The table covers 11 crystals that contain arsenic. Its columns give the formation energy and maximum atomic spin moment. Every value comes from a calculation with PBE in VASP 6.6.1.

```
crystal             formation energy (eV/atom)  max. spin moment of an atom (μB)
Rb2Mn3GeAs4 (C222)                      −0.290                               3.6
MnRuAs (P-62m)                          −0.197                               3.6
Mn7CrAs4P2 (Cm)                         −0.295                               2.6
BaCo2SbAsO8 (R3)                        −1.390                               2.6
Fe4AsP (P4mm)                           −0.238                               2.2
BaSr2VAs3 (Cmce)                        −0.899                               1.8
Lu2FeAs2 (Cmc2_1)                       −0.946                               1.7
MnCr11AsP6 (Pm)                         −0.344                               1.6
Rb7CrAs4 (Pmn2_1)                       −0.265                               1.5
Ta4NiAs (P4/mcc)                        −0.272                               0.1
TaNiAs (Pnma)                           −0.403                               0.0
```

MnRuAs has the highest formation energy in the table, at −0.197 eV/atom. BaCo2SbAsO8 has the lowest, at −1.390 eV/atom. Sorting by the formation energy does not sort the maximum atomic spin moment in any clear way.